Below are calculated values of the mean nearest-neighbour distance and formation energy for 16 crystals that contain silver. The method throughout was PBE, run in VASP.

```
crystal                mean nearest-neighbour distance (Å)  formation energy (eV/atom)
FeAg (R-3m)                                          2.745                       0.399
AgW4 (Fmmm)                                          2.736                       0.260
Ag2AuSb (P3m1)                                       2.935                       0.118
InAg3 (P-6m2)                                        2.938                       0.031
CuAg2Sn (Pm)                                         2.832                       0.029
TaCuAgPt (Pmmm)                                      2.744                       0.010
InAg2Au (P3m1)                                       2.922                       0.009
Y6MgAg (P-6m2)                                       3.373                       0.005
Al3CuAg (R3m)                                        2.706                      -0.025
AgAu4Sn (P-6m2)                                      2.788                      -0.041
Li2Ag2Sn2Sb3As (Fmm2)                                2.719                      -0.163
Mg2ZnCdAgAu (P3m1)                                   2.791                      -0.235
LaCuAg (P-6m2)                                       2.852                      -0.242
ScAgPBr (R3m)                                        2.619                      -0.946
K4AgCl5 (Immm)                                       3.029                      -1.653
Sr4CuAgO8 (C2/m)                                     2.121                      -1.696
```

Sorting by formation energy does not bring the mean nearest-neighbour distance into any recognisable order here.